For 10 crystals of two elements, the volume per atom and bulk modulus were calculated with PBE+D3(BJ). The program used was the unnamed code. The table below shows the results.

| crystal | structure | volume per atom (Å³) | bulk modulus (GPa) |
|---|---|---|---|
| AlCl3 | C2/m | 22.47 | 16 |
| Na2S | antifluorite | 22.25 | 32 |
| TiAl3 | I4/mmm | 15.29 | 115 |
| Al2Cu | I4/mcm | 14.26 | 111 |
| SiO2 | P4_12_12 | 13.92 | 17 |
| NiSi2 | fluorite | 12.99 | 159 |
| CoSi2 | fluorite | 12.44 | 194 |
| ZrN | rock salt | 11.85 | 262 |
| TaC | rock salt | 10.97 | 339 |
| HfO2 | fluorite | 10.88 | 254 |

TaC has the highest bulk modulus, 339 GPa. AlCl3 has the lowest, 16 GPa. As a rule of thumb for this table, the larger the volume per atom, the lower the bulk modulus. Not every pair of crystals follows it. Compare TiAl3 and SiO2. TiAl3 has the larger volume per atom, 15.29 Å³ against 13.92 Å³. Its bulk modulus, however, is higher: 115 GPa against 17 GPa.